For 13 crystals of space group P1 that contain oxygen, the formation energy and minimum direct gap were calculated with PBE using VASP 6.6.1 and are given below.

```
crystal,formation energy (eV/atom),minimum direct gap (eV)
Na3LiFe4O8,-1.5651,1.47
Si2GeSn3O12,-1.8490,2.47
ScAlGa6O12,-2.1517,2.66
Li2In2SiGe3O12,-1.9078,2.87
Li2Ga2SiGe3O12,-1.9504,3.19
ZnBe10CdO12,-2.3742,3.24
KNa7B4O10,-2.0842,3.68
Li2Al2SiGe3O12,-2.2576,3.73
YAl6GaO12,-2.8699,3.93
Li2Sc2SiGe3O12,-2.4087,3.97
LuYAl6O12,-3.0794,4.06
ZrTiSi2O8,-2.9758,4.19
ZrHfSi2O8,-3.0598,4.80
```

Crystals with a larger minimum direct gap tend to have a lower formation energy. Li2Ga2SiGe3O12 departs from this trend: its minimum direct gap of 3.19 eV exceeds the 2.66 eV of ScAlGa6O12, yet its formation energy of -1.9504 eV/atom is higher than the -2.1517 eV/atom of ScAlGa6O12. The minimum direct gap drops steadily as one element descends its group: Li2Al2SiGe3O12 3.73 eV, Li2Ga2SiGe3O12 3.19 eV, Li2In2SiGe3O12 2.87 eV.